**Crystals that contain arsenic: bulk modulus, elastic constant C13 and minimum optical phonon frequency**

Calculations with PET-MAD-S 1.6 in UPET 0.3.1 gave bulk modulus, elastic constant C13 and minimum optical phonon frequency for 21 crystals that contain arsenic, as tabulated below.

| crystal | bulk modulus (GPa) | C13 (GPa) | min. optical phonon at Γ (cm⁻¹) |
|---|---|---|---|
| GaBAsP (P3m1) | 98 | 47.7 | 118 |
| Al2GaAs2P (I-4m2) | 70 | 50.8 | 88 |
| AlGa2As2P (I-4m2) | 69 | 50.0 | 86 |
| Al4AsP3 (R3m) | 77 | 36.7 | 71 |
| Al2GaBiAs2 (I-4m2) | 58 | 42.0 | 61 |
| Ga6SbAs5 (P31m) | 61 | 23.6 | 61 |
| BaSrMg4As4 (P-3m1) | 47 | 23.6 | 60 |
| GaInAsP (P3m1) | 64 | 32.5 | 60 |
| CuGeAsSe (R3m) | 66 | 36.7 | 57 |
| Cu4SbAs (P4mm) | 105 | 88.3 | 53 |
| Ca6As3P (R-3m) | 40 | 28.5 | 47 |
| Al4Bi3As (P-4m2) | 49 | 36.4 | 47 |
| Al4Sb2AsP (P3m1) | 61 | 30.5 | 47 |
| GaIn2SbAs2 (I-4m2) | 53 | 40.4 | 45 |
| Al3In2As3P2 (R3m) | 66 | 34.6 | 43 |
| Al3Ga4As4P3 (R3m) | 71 | 33.5 | 38 |
| Al2In3As2P3 (R3m) | 66 | 36.6 | 37 |
| LiSn2As2 (R-3m) | 39 | 17.1 | 36 |
| Ga6SbAs3N2 (P3m1) | 77 | 43.3 | 36 |
| Ga3AgAs2Te2 (P-4m2) | 53 | 40.5 | 33 |
| CsAsTe2 (P4/mbm) | 17 | 7.8 | -113 |

The table shows a tendency for bulk modulus to be higher where elastic constant C13 is higher. An exception: Al2GaBiAs2 has an elastic constant C13 of 42.0 GPa against 33.5 GPa for Al3Ga4As4P3, so the higher value, but a bulk modulus of 58 GPa against 71 GPa, which is lower. Cu4SbAs has the highest bulk modulus, 105 GPa, and CsAsTe2 the lowest, 17 GPa. Imaginary phonon frequencies appear in the table with a negative sign. One such frequency is enough to show that this form of the structure is not stable.